Listed below are 11 point defects in crystals that contain rubidium with their maximum shift of a host atom and outward shift of the neighbours, as obtained from r2SCAN calculations in VASP.

```
crystal,crystal structure,defect,max. shift of a host atom (Å),mean outward shift of neighbours (Å)
Rb2WCl6,Fm-3m,"W vacancy, cell of 35 atoms",0.531,0.491
RbLuO2,R-3m,"Lu vacancy, cell of 27 atoms",0.342,0.336
Rb4TeS,R-3m,"S vacancy, cell of 23 atoms",0.210,0.166
RbNaF2,R-3m,"F vacancy, cell of 27 atoms",0.127,0.100
RbIn6Au4,P-6m2,"Au-on-In antisite (4-fold site), cell of 33 atoms",0.124,0.063
Rb2Li2SeS,P2_1/m,"Se vacancy, cell of 23 atoms",0.083,0.040
RbHf2GaO6,P4/mmm,"Ga-on-Hf antisite, cell of 30 atoms",0.076,-0.043
RbVBr3,P6_3/mmc,"Rb vacancy, cell of 29 atoms",0.074,0.038
RbNiCl3,P6_3/mmc,"Rb vacancy, cell of 29 atoms",0.066,0.041
CsRbKCrF6,F-43m,"Cs-on-Rb antisite, cell of 40 atoms",0.043,0.041
RbBr,rock salt,"Br vacancy, cell of 31 atoms",0.007,0.007
```

The maximum shift of a host atom ranges from 0.007 Å for the Br vacancy in RbBr to 0.531 Å for the W vacancy in Rb2WCl6. A tendency is seen for the outward shift of the neighbours to be larger where the maximum shift of a host atom is larger. An exception to this tendency is the Ga-on-Hf antisite in RbHf2GaO6: its maximum shift of a host atom is larger than that of the Cs-on-Rb antisite in CsRbKCrF6 (0.076 Å against 0.043 Å), yet its outward shift of the neighbours is smaller (-0.043 Å against 0.041 Å).